## Table: densities of states near the Fermi level of crystals that contain molybdenum

Here are densities of states near the Fermi level for 7 crystals that contain molybdenum. None of these are measured. They were calculated with revPBE in FLEUR. Before these calculations, the structures had been relaxed with r2SCAN. Note on the mass column: it is taken from the formula, not from the calculations.

| crystal | structure | mean atomic mass (u) | DOS within 0.2 eV of the Fermi level (states/eV per atom) |
|---|---|---|---|
| MoB2 | P6_3/mmc | 39 | 0.21 |
| Hf2WMoN4 | C2/m | 87 | 0.25 |
| HfVMo2N4 | Pmm2 | 60 | 0.32 |
| TaWMo2P4 | Pmm2 | 85 | 0.38 |
| TiNb2MoN4 | P3m1 | 48 | 0.40 |
| Nb3Mo4 | C2/m | 95 | 0.54 |
| Ru9Mo | P-6m2 | 101 | 0.86 |

The highest density of states near the Fermi level in the table belongs to Ru9Mo. The lowest belongs to MoB2. Crystals with a higher mean atomic mass mostly have a higher density of states near the Fermi level as well. Compare Hf2WMoN4 with TiNb2MoN4. Hf2WMoN4 has the higher mean atomic mass: 87 u against 48 u. Its density of states near the Fermi level is lower, though: 0.25 states/eV per atom against 0.40 states/eV per atom.